## A comparison of Fermi velocity and formation energy across crystals of two elements

Calculations with PBEsol, performed in VASP, provide the Fermi velocity and formation energy of the 8 crystals of two elements gathered in the following table.

```
crystal   structure  mean Fermi velocity (×10⁵ m/s)  formation energy (eV/atom)
Nb3Al          R-3m                           4.461                      -0.135
MoS3      ReO3 type                           5.521                      -0.023
NbS        P6_3/mmc                           3.693                      -0.572
GeTe      NiAs type                           6.780                      -0.030
ZnAl3    Cu3Au type                          14.445                       0.020
AlAg3         Fm-3m                          13.393                      -0.071
ZrCd         P4/nmm                           3.732                      -0.144
CoW2           Fmmm                           4.714                       0.069
```

A higher formation energy generally goes along with a higher Fermi velocity in this set. An example of an exception is provided by CoW2 and AlAg3. The formation energy is higher for CoW2 (0.069 eV/atom) than for AlAg3 (-0.071 eV/atom), but the Fermi velocity is lower for CoW2, at 4.714 ×10⁵ m/s against 13.393 ×10⁵ m/s. Of all entries, CoW2 shows the highest formation energy and NbS the lowest.